**The density, net spin moment per atom, band gap and volume per atom of crystals that contain bromine**

In this section we turn to 6 crystals that contain bromine, whose density, net spin moment per atom, band gap and volume per atom were calculated with PBE using GPAW 26.7.0 and are set out in the table below.

```
crystal,density (g/cm³),net moment per atom (μB),band gap (eV),volume per atom (Å³)
K2OsBrCl5 (I4mm),3.41,0.222,0.000,28.40
K2OsI5Br (I4mm),4.57,0.222,0.000,39.70
K2MoBr3Cl3 (R3m),3.14,0.222,0.000,30.56
K2OsH5Br (I4mm),3.56,0.222,0.273,18.33
RbMnBr3 (P6_3/mmc),3.82,1.000,1.152,33.08
MnH4Br2O2 (C2/m),2.85,0.556,1.860,16.21
```

The density and the volume per atom tend to go together: where the density is higher, the volume per atom is mostly larger as well. Compare K2OsH5Br and K2MoBr3Cl3. Although the density of K2OsH5Br is higher (3.56 g/cm³ against 3.14 g/cm³), its volume per atom (18.33 Å³) is smaller than the 30.56 Å³ of K2MoBr3Cl3. If the mean atomic mass is expressed in u and the volume per atom in Å³, the density in g/cm³ is their quotient multiplied by 1.6605. The volumes per atom range from 16.21 Å³ for MnH4Br2O2 up to 39.70 Å³ for K2OsI5Br. It is well established that PBE tends to give band gaps smaller than those found by measurement.